### Summary of ionisation energy, electron affinity and minimum direct gap in films that contain sulfur

Using GPAW with PBEsol, we computed the ionisation energy, electron affinity and minimum direct gap of 8 films that contain sulfur. The table summarizes the results. Geometries were relaxed with r2SCAN before the runs reported here.

| crystal | crystal structure | film | ionisation energy (eV) | electron affinity (eV) | minimum direct gap (eV) |
|---|---|---|---|---|---|
| RbKS3(100) | Cmc2_1 | 14.7 Å | 4.555 | 3.3 | 1.29 |
| Hg2TeS(11-20) | R3m | 6.6 Å | 5.221 | 4.4 | 0.81 |
| HgGeS(11-20) | P3m1 | 7.1 Å | 5.275 | 4.1 | 1.22 |
| HgPbS2(11-20) | R3m | 6.1 Å | 5.356 | 4.0 | 1.47 |
| InTlS2(100) | I4/mcm | 3.9 Å | 5.551 | 4.1 | 1.41 |
| Mg4Se3S(11-20) | P-6m2 | 8.9 Å | 5.683 | 3.4 | 2.28 |
| Cd4TeSeS2(010) | Cm | 8.6 Å | 5.761 | 4.2 | 1.56 |
| Cd3Se2S(100) | Imm2 | 4.3 Å | 5.851 | 3.7 | 2.15 |

Crystals with a larger minimum direct gap tend to have a higher ionisation energy as well. Compare RbKS3(100) and Hg2TeS(11-20): RbKS3(100) has the larger minimum direct gap, 1.29 eV against 0.81 eV, yet its ionisation energy of 4.555 eV is lower than the 5.221 eV found for Hg2TeS(11-20). Mean ionisation energy: 5.765 eV for the 3 crystals that contain selenium, 5.192 eV for the others. In this set, the ionisation energy is highest for Cd3Se2S(100) (5.851 eV) and lowest for RbKS3(100) (4.555 eV).